# Crystals that contain tantalum: volume per atom, formation energy and density of states near the Fermi level

The table lists the volume per atom, formation energy and density of states near the Fermi level of 16 crystals that contain tantalum, calculated with AM05 in VASP 6.6.1. Unlike the other columns, the mean atomic mass is fixed by the chemical formula.

| crystal | structure | volume per atom (Å³) | mean atomic mass (u) | formation energy (eV/atom) | DOS within 0.2 eV of the Fermi level (states/eV per atom) |
|---|---|---|---|---|---|
| TaSiC2 | R3m | 12.121 | 58 | 0.116 | 0.382 |
| TaVMoC2 | R3m | 11.201 | 70 | -0.418 | 0.626 |
| TaNi2Si2 | I4/mmm | 12.534 | 71 | -0.607 | 0.490 |
| TaNiSi2 | Pmn2_1 | 12.949 | 74 | -0.451 | 0.506 |
| TaGaNi3Cu3 | Pmmm | 12.014 | 77 | -0.085 | 0.930 |
| Ta3Si5Ge | Cm | 14.542 | 84 | -0.504 | 0.273 |
| TaNb2WP4 | Amm2 | 15.132 | 84 | -0.925 | 0.319 |
| TaNbSe8 | P422 | 22.264 | 91 | -0.553 | 0.254 |
| TaNbCoRu5 | Pmm2 | 13.789 | 105 | -0.156 | 1.100 |
| TiTaRu2 | P4/mmm | 14.697 | 108 | -0.521 | 0.771 |
| TaNbRhRu5 | Pmm2 | 14.195 | 110 | -0.223 | 1.040 |
| TaNbRu2 | P4/mmm | 15.483 | 119 | -0.250 | 0.867 |
| TaNbMo | P3m1 | 16.657 | 123 | -0.085 | 0.904 |
| Ta2CuRu | I4/mmm | 14.902 | 132 | -0.050 | 0.706 |
| TaAlPt2 | P4/mmm | 14.982 | 150 | -0.801 | 0.649 |
| Ta3W5 | Pmmm | 16.223 | 183 | -0.082 | 0.498 |

The mean atomic mass and the volume per atom tend to rise together. An exception: Ta2CuRu, with a higher mean atomic mass than TaNbSe8 (132 u against 91 u), has a volume per atom of 14.902 Å³, which is smaller than the 22.264 Å³ of TaNbSe8. The largest volume per atom belongs to TaNbSe8 (22.264 Å³), the smallest volume per atom to TaVMoC2 (11.201 Å³). The 6 crystals that contain niobium have a mean volume per atom of 16.253 Å³. The others have a mean of 13.617 Å³.